Below you will find 11 crystals of two elements. Their elastic constant C33 and elastic constant C44 were calculated with PBE, and the unnamed code was the program used. Keep in mind that the mean atomic mass needs no calculation of this kind, since the formula already fixes it.

| crystal | mean atomic mass (u) | C33 (GPa) | C44 (GPa) |
|---|---|---|---|
| Al2Co (I4/mmm) | 37.63 | 202.80 | 139 |
| Si2B13 (R-3m) | 13.11 | 292.47 | 90 |
| Ca3Mg2 (P4/mbm) | 33.77 | 23.62 | 19 |
| Si3Sn (P-4m2) | 50.74 | 117.83 | 56 |
| VSi2 (P6_422) | 35.70 | 438.04 | 134 |
| CaEu (WC type) | 96.02 | 35.28 | 8 |
| Si3Ge (P-4m2) | 39.22 | 141.06 | 71 |
| BN (wurtzite) | 12.41 | 1008.47 | 330 |
| CaNi5 (P6/mmm) | 55.59 | 263.59 | 68 |
| Al5Mo (P6_322) | 38.48 | 270.89 | 102 |
| TiO2 (I4_1/amd) | 26.62 | 189.95 | 48 |

Next, compare elastic constant C44 and elastic constant C33. In this table, a higher elastic constant C44 usually goes along with a higher elastic constant C33. Exceptions do occur, such as Al2Co compared with Si2B13. With 139 GPa against 90 GPa, Al2Co has the higher elastic constant C44, but its elastic constant C33 (202.80 GPa) is lower than that of Si2B13 (292.47 GPa). Looking down the column, BN has the highest elastic constant C33 in the table (1008.47 GPa), while Ca3Mg2 has the lowest (23.62 GPa).